Crystals that contain vanadium: calculated net spin moment per atom and volume per atom

The table below collects the net spin moment per atom and volume per atom of 9 crystals that contain vanadium, all of which were calculated at the PBEsol level with VASP.

```
crystal,structure,net moment per atom (μB),volume per atom (Å³)
VAu4,I4/m,0.4,16.284
K3VBi2O9,P4/mmm,0.0,13.661
HfTa2VO8,C222,0.2,12.819
V2Cu3Ir3,P-4m2,0.2,12.778
HfTiV2O8,Cm,0.2,11.748
VFe,Cmmm,0.0,11.477
PrVO3,cubic perovskite,0.5,11.014
NbV3O8,Immm,0.3,10.191
VGeO4,I4_1md,0.2,9.599
```

The volumes per atom do not follow the net spin moments per atom in any recognisable way across these crystals. Those 6 crystals in the table that contain oxygen show a mean volume per atom of 11.505 Å³, the rest one of 13.513 Å³. The volume per atom spans the range from 9.599 Å³ for VGeO4 to 16.284 Å³ for VAu4.